Calculations with PBEsol in VASP gave the work function, density of states near the Fermi level, mean nearest-neighbour distance and surface energy of the 9 films that contain titanium in this table.

```
crystal          crystal structure    film  work function (eV)  DOS within 0.2 eV of the Fermi level (states/eV per atom)  mean nearest-neighbour distance (Å)  surface energy (J/m²)
ZrTiN(100)                  Pmn2_1   6.3 Å               3.118                                                       1.03                               2.0290                   2.51
Zr2HfTiN2(010)                Amm2   7.6 Å               3.384                                                       0.89                               2.1475                   2.44
HfTiC(010)                    Cmmm  11.5 Å               3.518                                                       0.69                               2.1518                   2.70
TiTa2C3(001)                I4/mmm  13.2 Å               3.664                                                       0.32                               2.1281                   1.58
TiVCN(11-20)                   R3m   8.8 Å               3.836                                                       0.42                               1.9857                   3.04
TiAu2(100)                  I4/mmm   8.5 Å               4.386                                                       0.86                               2.7032                   2.04
Ti2Ni2SiGe(010)             P2_1/m   7.3 Å               4.497                                                       1.03                               2.3622                   2.64
TiMo(010)                     Cmmm   4.6 Å               4.691                                                       1.23                               2.6166                   2.48
TiNi3(111)              Cu3Au type   6.2 Å               4.930                                                       0.95                               2.4742                   2.47
```

- The mean nearest-neighbour distance ranges from 1.9857 Å for TiVCN(11-20) to 2.7032 Å for TiAu2(100).
- Where the work function is larger, the mean nearest-neighbour distance tends to be larger as well.
- The tendency does not hold for TiVCN(11-20) against Zr2HfTiN2(010). With a work function of 3.836 eV against 3.384 eV, TiVCN(11-20) still has a mean nearest-neighbour distance of 1.9857 Å, which is smaller than the 2.1475 Å of Zr2HfTiN2(010).